## Point defects in crystals that contain lithium: calculated distance to the site's neighbours and density of states near the Fermi level

For 6 point defects in crystals that contain lithium, the distance to the site's neighbours and density of states near the Fermi level were computed with PW91. The program used was SIESTA. The table summarises the results.

```
crystal     crystal structure                      defect  mean distance to neighbours (Å)  DOS within 0.4 eV of the Fermi level (states/eV per atom)
Li7Pb2                   Cmmm  Sb-doped, cell of 36 atoms                            3.109                                                        0.2
Li2AlAg                 F-43m  Pb-doped, cell of 32 atoms                            2.876                                                        0.3
LiCo2S2O2                  Cm                       25% P                            2.269                                                        0.6
BaNaLi4Si2               Pmm2                    12.5% Ga                            2.669                                                        0.2
Li3Ag5                   P3m1                      20% Zn                            2.832                                                        0.3
Li                        bcc  La-doped, cell of 54 atoms                            3.249                                                        0.5
```

Among these crystals, the distance to the site's neighbours is largest for La-doped Li and smallest for LiCo2S2O2 with 25% P, with values of 3.249 Å and 2.269 Å respectively. Knowing the distance to the site's neighbours of a crystal in this table does not allow a reliable guess at its density of states near the Fermi level.